Below you'll find band gap, volume per atom, formation energy and density for 6 crystals that contain gallium. These are calculated values (LDA, run in VASP 6.6.1).

```
crystal,structure,band gap (eV),volume per atom (Å³),formation energy (eV/atom),density (g/cm³)
AlGaIn2P4,P-4m2,1.3,22.21,-0.3472,4.21
Al2Ga4Sb3P3,P-4m2,0.3,23.72,-0.2261,4.62
GaInTe3,Cm,0.2,29.61,-0.1715,6.36
Hf3Ga3Mo2,P6_3/mcm,0.0,16.71,-0.4669,11.63
MnGaAgPt,F-43m,0.0,14.37,-0.0965,12.35
Hf3Nb2Ga3,P6_3/mcm,0.0,17.49,-0.5054,11.04
```

The band gap and the density tend to move in opposite directions here. Where the band gap is larger, the density is usually lower. Volumes from LDA are typically slightly too small, so the densities are slightly overestimated.